Below are calculated lattice parameter c and density of states near the Fermi level for 11 crystals of space group R-3m that contain carbon. Method: r2SCAN, program: GPAW.

```
crystal   c (Å)  DOS within 0.2 eV of the Fermi level (states/eV per atom)
Ti2CN    14.882                                                        0.3
ZrHfC2   16.202                                                        0.1
HfMoC2   15.596                                                        0.3
TiMoC2   15.137                                                        0.3
HfCrC2   14.902                                                        0.4
HfTiC2   15.540                                                        0.1
HfWC2    15.569                                                        0.3
HfTaC2   15.799                                                        0.3
TiVC2    14.714                                                        0.4
WMoC2    15.090                                                        0.6
SnC      18.242                                                        0.1
```

- On the whole, lattice parameter c goes down as density of states near the Fermi level goes up: where the density of states near the Fermi level is higher, the lattice parameter c tends to be smaller.
- This does not hold for HfTaC2 and HfTiC2, though: the density of states near the Fermi level of HfTaC2 is higher (0.3 states/eV per atom compared with 0.1 states/eV per atom), yet its lattice parameter c is larger than that of HfTiC2 (15.799 Å compared with 15.540 Å).
- For the 4 crystals that contain titanium, the lattice parameter c averages 15.068 Å. The others average 15.914 Å.